This table gives the maximum zone-centre phonon frequency without LO shift and lattice parameter b of 12 crystals of space group Pm. The values are results of calculations with r2SCAN in VASP 6.6.1.

| crystal | max. phonon at Γ, no LO shift (cm⁻¹) | b (Å) |
|---|---|---|
| Al2Ga2Sb3P | 401 | 4.2234 |
| Al2Ga2SbAs3 | 368 | 4.0977 |
| Al2Ga2SbN3 | 836 | 3.1949 |
| Al3Ga2InP6 | 447 | 3.9133 |
| Ga4SeS3 | 388 | 3.6969 |
| GaIn3N4 | 624 | 3.4518 |
| Al2Ga2SbP3 | 438 | 3.9797 |
| Al4SbAs2P | 409 | 4.0530 |
| Si7Ge | 507 | 3.8486 |
| Al3GaSb2As2 | 353 | 4.1905 |
| Al4SeS3 | 493 | 3.6723 |
| Al3Ga2InSb6 | 326 | 4.4071 |

Among these crystals, the maximum zone-centre phonon frequency without LO shift of Al2Ga2SbN3 is highest, namely 836 cm⁻¹. That of Al3Ga2InSb6 is lowest, namely 326 cm⁻¹. The lattice parameter b and the maximum zone-centre phonon frequency without LO shift tend to move in opposite directions. Where the lattice parameter b is larger, the maximum zone-centre phonon frequency without LO shift is mostly lower. Not every pair follows this. Al2Ga2SbP3 has a lattice parameter b of 3.9797 Å, and Ga4SeS3 one of 3.6969 Å. The maximum zone-centre phonon frequency without LO shift of Al2Ga2SbP3 is higher, however, at 438 cm⁻¹ compared with 388 cm⁻¹. Al2Ga2Sb3P is a further exception. Its lattice parameter b is larger than that of Al2Ga2SbAs3, 4.2234 Å against 4.0977 Å. Yet its maximum zone-centre phonon frequency without LO shift is higher, 401 cm⁻¹ against 368 cm⁻¹.